For 7 crystals of two elements, the maximum zone-centre phonon frequency without LO shift, basal-plane product of resistivity and mean free path, formation energy and c-axis Drude plasma energy were computed with PBE using VASP, and the results are given in the table.

| crystal | structure | max. phonon at Γ, no LO shift (cm⁻¹) | basal-plane product of resistivity and mean free path (×10⁻¹⁶ Ω m²) | formation energy (eV/atom) | c-axis Drude plasma energy (eV) |
|---|---|---|---|---|---|
| WSi2 | I4/mmm | 434 | 54.385 | -0.337 | 2.959 |
| SrAl4 | I4/mmm | 363 | 16.837 | -0.232 | 2.361 |
| TiGa3 | I4/mmm | 261 | 14.129 | -0.371 | 4.186 |
| VB2 | P6/mmm | 922 | 7.783 | -0.744 | 6.529 |
| CoCu | P4/nmm | 266 | 6.217 | 0.090 | 5.744 |
| IrRu | WC type | 217 | 5.154 | -0.034 | 7.814 |
| PdIr | P4/mmm | 199 | 5.070 | 0.185 | 7.263 |

At 922 cm⁻¹, VB2 has the highest maximum zone-centre phonon frequency without LO shift in the table, and PdIr, at 199 cm⁻¹, has the lowest. There is a general tendency for the basal-plane product of resistivity and mean free path to be larger when the maximum zone-centre phonon frequency without LO shift is higher. Compared with SrAl4, VB2 has a higher maximum zone-centre phonon frequency without LO shift (922 cm⁻¹ versus 363 cm⁻¹) but a smaller basal-plane product of resistivity and mean free path (7.783 ×10⁻¹⁶ Ω m² versus 16.837 ×10⁻¹⁶ Ω m²), contrary to the general pattern.